Calculated effective electron mass and band gap of crystals of two elements

For 6 crystals of two elements, we collect here the effective electron mass and band gap as calculated with PBEsol+D3(BJ) using GPAW 26.7.0 with local orbitals. We used crystal structures relaxed earlier with HSE06. The mean atomic mass in the table requires no calculation, since it follows from the formula.

| crystal | structure | electron mass (mₑ) | band gap (eV) | mean atomic mass (u) |
|---|---|---|---|---|
| ZnO | rock salt | 0.2 | 0.808 | 41 |
| GeS2 | P4_12_12 | 0.7 | 1.742 | 46 |
| SnS2 | I-42d | 0.4 | 2.081 | 61 |
| GeSe2 | P4_12_12 | 0.6 | 1.060 | 77 |
| SnSe2 | I-42d | 0.3 | 1.504 | 92 |
| GeTe2 | P4_12_12 | 0.6 | 0.438 | 109 |

No obvious connection between the effective electron mass and the mean atomic mass emerges from these values. On average, the effective electron mass comes to 0.6 mₑ for the 3 crystals that contain germanium and to 0.3 mₑ for the others.